## Exercise: comparing ionisation energy, mean nearest-neighbour distance, band gap and surface energy across films that contain aluminium

We start from a table of 11 films that contain aluminium. For each one it gives the ionisation energy, mean nearest-neighbour distance, band gap and surface energy, as calculated with PBE in GPAW.

```
crystal            crystal structure    film  ionisation energy (eV)  mean nearest-neighbour distance (Å)  band gap (eV)  surface energy (J/m²)
Al2O3(10-11)                    R-3c   7.9 Å                     7.3                                1.791            3.6                    2.0
ScAlN2(100)                     C2/m  13.1 Å                     4.1                                2.090            1.1                    1.0
AlGaS3(100)                     C2/m  22.7 Å                     6.0                                2.331            1.4                    0.2
AlGaSe3(010)                      Cc   6.8 Å                     5.7                                2.410            1.5                    0.1
Al3SbAsP(11-20)                 P3m1   8.2 Å                     5.1                                2.446            0.9                    0.6
AlAs(10-10)                 wurtzite  14.0 Å                     5.3                                2.453            1.5                    0.6
Al2Ga3As5(100)                  Imm2   8.1 Å                     5.1                                2.470            1.2                    0.6
AlGa5As6(010)                     Cm  12.2 Å                     5.0                                2.480            1.0                    0.6
AlGa2SbAs2(11-20)               P3m1   8.3 Å                     4.9                                2.510            0.9                    0.5
Al2SbAs(11-20)                   R3m   8.5 Å                     5.1                                2.521            0.9                    0.5
AlIn2As3(11-20)                 P3m1   6.4 Å                     5.1                                2.563            0.5                    0.5
```

Looking down the ionisation energy column, the largest value belongs to Al2O3(10-11) (7.3 eV) and the smallest to ScAlN2(100) (4.1 eV). On the whole, a higher ionisation energy goes with a larger band gap in this table. Check AlIn2As3(11-20) and ScAlN2(100) for yourself. AlIn2As3(11-20) has the higher ionisation energy (5.1 eV, against 4.1 eV for ScAlN2(100)), yet its band gap (0.5 eV) is smaller than that of ScAlN2(100) (1.1 eV).